# Calculated minimum direct gap and effective electron mass of crystals that contain indium

For 8 crystals that contain indium, the minimum direct gap and effective electron mass were calculated with PW91 using ABINIT. The results are collected in the following table. The crystal structures were relaxed beforehand with PBEsol. The column for mean atomic mass requires no calculation of the kind described above. It is determined by the formula.

| crystal | structure | mean atomic mass (u) | minimum direct gap (eV) | electron mass (mₑ) |
|---|---|---|---|---|
| YScInN3 | P3m1 | 48 | 2.1 | 0.5 |
| RbInH8N4 | P4/n | 19 | 2.7 | 0.4 |
| ScGaInN3 | P3m1 | 45 | 1.8 | 0.4 |
| ScAlInN3 | P3m1 | 38 | 2.3 | 0.5 |
| ScInN2 | R-3m | 47 | 2.5 | 0.7 |
| ScIn2N3 | P3m1 | 53 | 0.8 | 0.1 |
| AlIn3As2P2 | Cm | 73 | 0.6 | 0.1 |
| AlInO3 | R3c | 38 | 2.5 | 0.3 |

A larger minimum direct gap generally goes together with a lower mean atomic mass in this table. ScInN2 and ScAlInN3 run against this tendency. ScInN2 has the larger minimum direct gap of the two (2.5 eV against 2.3 eV), yet its mean atomic mass is higher (47 u against 38 u). RbInH8N4 shows the largest minimum direct gap, 2.7 eV, whereas AlIn3As2P2 shows the smallest, 0.6 eV.